## Crystals of space group Cmmm: shear modulus and Debye temperature

For 11 crystals of space group Cmmm, PET-OMAD-S calculations in UPET 0.3.1 yield the shear modulus and Debye temperature shown in the table.

| crystal | shear modulus (GPa) | elastic Debye temperature (K) |
|---|---|---|
| Sc3InN4 | 127.1 | 701 |
| SnSeO4 | 51.4 | 427 |
| Li3BiSe4 | 23.8 | 251 |
| Ga2Tl2Te3Se | 13.9 | 150 |
| HfV2Si3 | 53.5 | 378 |
| TaSi | 69.1 | 333 |
| NbWO4 | 114.7 | 550 |
| BaLaAl8 | 16.7 | 254 |
| Na3BiSe4 | 14.5 | 195 |
| WMoSi4 | 164.1 | 622 |
| V4C3O | 159.8 | 824 |

At 824 K, the Debye temperature of V4C3O is the highest in the set. Ga2Tl2Te3Se has the lowest, 150 K. In general, where the Debye temperature is higher, the shear modulus is higher too. Compare SnSeO4 and TaSi. The Debye temperature of SnSeO4 is higher, 427 K against 333 K, yet its shear modulus of 51.4 GPa is lower than the 69.1 GPa of TaSi. Splitting the table, the 4 crystals that contain selenium give a mean Debye temperature of 256 K, the remaining ones 523 K.